Density of states near the Fermi level and work function for films that contain boron

Calculations with PBEsol in CP2K gave the density of states near the Fermi level and work function shown here. The set covers 8 films that contain boron. Before these calculations, the geometries were relaxed with r2SCAN.

| crystal | crystal structure | film | DOS within 0.2 eV of the Fermi level (states/eV per atom) | work function (eV) |
|---|---|---|---|---|
| YNi2B2C(100) | I4/mmm | 7.0 Å | 0.50 | 4.2 |
| LuNi2B2C(100) | I4/mmm | 6.9 Å | 0.54 | 4.2 |
| Lu2AlGaB8(010) | Amm2 | 13.8 Å | 0.27 | 4.2 |
| BaIr2B2(101) | I4/mmm | 7.4 Å | 0.49 | 4.3 |
| RuB2(100) | Pmmn | 7.1 Å | 0.31 | 5.0 |
| TaNiB2(001) | Pnma | 12.2 Å | 0.49 | 5.1 |
| WB3(10-10) | R-3m | 6.0 Å | 0.37 | 5.4 |
| Pt4B(0001) | R-3m | 21.0 Å | 0.75 | 5.7 |

Of all entries, Pt4B(0001) shows the highest density of states near the Fermi level, 0.75 states/eV per atom. At the other end is Lu2AlGaB8(010), with 0.27 states/eV per atom. In this set, the work function does not follow the density of states near the Fermi level.